This table holds calculated band gap, ionisation energy and surface energy for 15 films with (11-20) faces. The method is PBE, and the program is CP2K.

```
crystal,crystal structure,film,band gap (eV),ionisation energy (eV),surface energy (J/m²)
GaCuO2(11-20),P6_3/mmc,4.5 Å,0.45,4.78,0.948
Y2ScInN4(11-20),R-3m,8.5 Å,0.54,3.41,2.060
TiSiC2(11-20),R3m,9.6 Å,0.77,4.18,1.893
MnZnSO(11-20),P3m1,7.3 Å,0.90,4.69,0.361
AlGaIn2N4(11-20),P3m1,6.7 Å,1.01,5.50,1.240
CdHgTeS(11-20),R3m,6.7 Å,1.02,5.42,0.165
GaAlAs2(11-20),R3m,8.1 Å,1.14,5.20,0.630
GaInSb2(11-20),P3m1,4.5 Å,1.34,5.03,0.272
YCuO2(11-20),R-3m,5.3 Å,1.73,3.64,1.032
ScAlN2(11-20),P3m1,6.7 Å,2.27,4.31,1.425
AlAgTe2(11-20),R-3m,4.1 Å,2.36,5.26,-0.004
Zn5TeSe2S2(11-20),R3m,4.0 Å,2.72,5.82,0.190
BaHfS3(11-20),P3m1,4.4 Å,2.74,5.30,0.080
K2NaCl3(11-20),P-3m1,4.3 Å,4.50,6.08,0.236
RbTlSnF6(11-20),P3m1,6.2 Å,4.83,6.87,0.197
```

The ionisation energy ranges from 3.41 eV for Y2ScInN4(11-20) up to 6.87 eV for RbTlSnF6(11-20). Crystals with a higher ionisation energy mostly have a lower surface energy. Compare AlGaIn2N4(11-20) and GaInSb2(11-20). The ionisation energy of AlGaIn2N4(11-20) is higher, 5.50 eV against 5.03 eV, but its surface energy is higher: 1.240 J/m² against 0.272 J/m². K2NaCl3(11-20) and AlAgTe2(11-20) also break the tendency. K2NaCl3(11-20) has the higher ionisation energy of the two, 6.08 eV against 5.26 eV, while its surface energy of 0.236 J/m² is higher than the -0.004 J/m² of AlAgTe2(11-20). Split the table: 3 crystals contain oxygen. Their mean ionisation energy is 4.37 eV, against 5.20 eV for the rest.